# Crystals of space group P-6m2 that contain bromine, calculated formation energy, density and lattice parameter a

Unnamed-code calculations with rVV10 gave the formation energy, density and lattice parameter a of the 16 crystals of space group P-6m2 that contain bromine tabulated below. Mean atomic mass is derived from composition and is not a calculated result.

| crystal | formation energy (eV/atom) | density (g/cm³) | mean atomic mass (u) | a (Å) |
|---|---|---|---|---|
| ReBrN | 0.48 | 10.44 | 93.37 | 2.987 |
| OsBrN | 0.86 | 10.24 | 94.71 | 2.973 |
| WBrN | 0.21 | 9.95 | 92.58 | 3.087 |
| ReSbBr | 0.48 | 9.22 | 129.29 | 3.294 |
| RePBr | 0.27 | 8.58 | 99.03 | 3.248 |
| TcBrN | 0.38 | 7.14 | 63.64 | 3.005 |
| MoBrN | 0.11 | 6.74 | 63.29 | 3.106 |
| MoAsBr | -0.03 | 6.62 | 83.59 | 3.228 |
| MoPBr | -0.06 | 5.81 | 68.94 | 3.299 |
| In2BrN | -0.09 | 5.05 | 80.89 | 3.663 |
| Ga2BrN | -0.28 | 4.43 | 58.34 | 3.338 |
| MnBrN | -0.18 | 4.38 | 49.62 | 3.534 |
| ScPbAsBr2 | -0.73 | 4.27 | 97.38 | 4.392 |
| ScPbSbBr2 | -0.51 | 4.14 | 106.74 | 4.661 |
| ScPbPBr2 | -0.79 | 4.09 | 88.59 | 4.283 |
| Al2BrN | -0.62 | 2.96 | 36.97 | 3.229 |

Lattice parameter a and formation energy tend to run opposite ways: a larger lattice parameter a mostly means a lower formation energy. The tendency fails for ReSbBr compared with MoBrN: lattice parameter a 3.294 Å against 3.106 Å, yet formation energy 0.48 eV/atom against 0.11 eV/atom, so its formation energy is higher despite its larger lattice parameter a. The lattice parameter a grows steadily as one element is replaced by the next heavier member of its group (ScPbPBr2 4.283 Å, ScPbAsBr2 4.392 Å, ScPbSbBr2 4.661 Å).